### Table of distance to the site's neighbours and change in volume per atom for point defects in crystals that contain mercury

With the chgnet package, the distance to the site's neighbours and change in volume per atom were computed at the CHGNet 0.3.0 level for 10 point defects in crystals that contain mercury, which are collected in the following table.

```
crystal,crystal structure,defect,mean distance to neighbours (Å),change in volume (%)
HgAl2Se4,C2,"10% Sn, +3% biaxial strain in the (110) plane",2.63,0.88
HgCdTe2,P3m1,11.1% Al,2.64,-0.58
ZnHg2Te3,Imm2,6.67% Bi,2.84,0.98
ZnHgSeS,Pmm2,"25% Cl, +3% biaxial strain in the (001) plane",2.82,1.86
MgCdHg3S5,Imm2,16.7% Ag,2.54,-1.14
Zn2HgSeS2,P3m1,"Au-doped, cell of 36 atoms",2.55,-0.87
Cd2Hg3Te3Se2,Cm,"P-doped, cell of 30 atoms",2.53,-0.90
Cd3Hg2Te3Se2,R3m,"In-doped, cell of 30 atoms",2.87,0.23
Mg2ZnCd2HgTe6,C2,"In-doped, cell of 36 atoms",2.88,0.39
CdHgS2,Cm,"25% Mn, +0.8% biaxial strain in the (10-10) plane",2.42,-1.93
```

- For most crystals in the table, a larger distance to the site's neighbours is accompanied by a larger change in volume per atom.
- One deviation is found for In-doped Mg2ZnCd2HgTe6 and ZnHgSeS with 25% Cl. The distance to the site's neighbours is 2.88 Å for In-doped Mg2ZnCd2HgTe6 and 2.82 Å for ZnHgSeS with 25% Cl, while the change in volume per atom is 0.39 % and 1.86 %, so the change in volume per atom of In-doped Mg2ZnCd2HgTe6 is smaller despite its larger distance to the site's neighbours.
- An additional exception is observed when In-doped Cd3Hg2Te3Se2 is compared with HgAl2Se4 with 10% Sn. The distance to the site's neighbours of In-doped Cd3Hg2Te3Se2 is larger (2.87 Å against 2.63 Å), whereas its change in volume per atom (0.23 %) is smaller than that of HgAl2Se4 with 10% Sn (0.88 %).
- The average distance to the site's neighbours differs between the 4 crystals that contain zinc (2.77 Å) and the rest of the table (2.60 Å).
- The largest distance to the site's neighbours in the table is found for In-doped Mg2ZnCd2HgTe6 (2.88 Å), the smallest for CdHgS2 with 25% Mn (2.42 Å).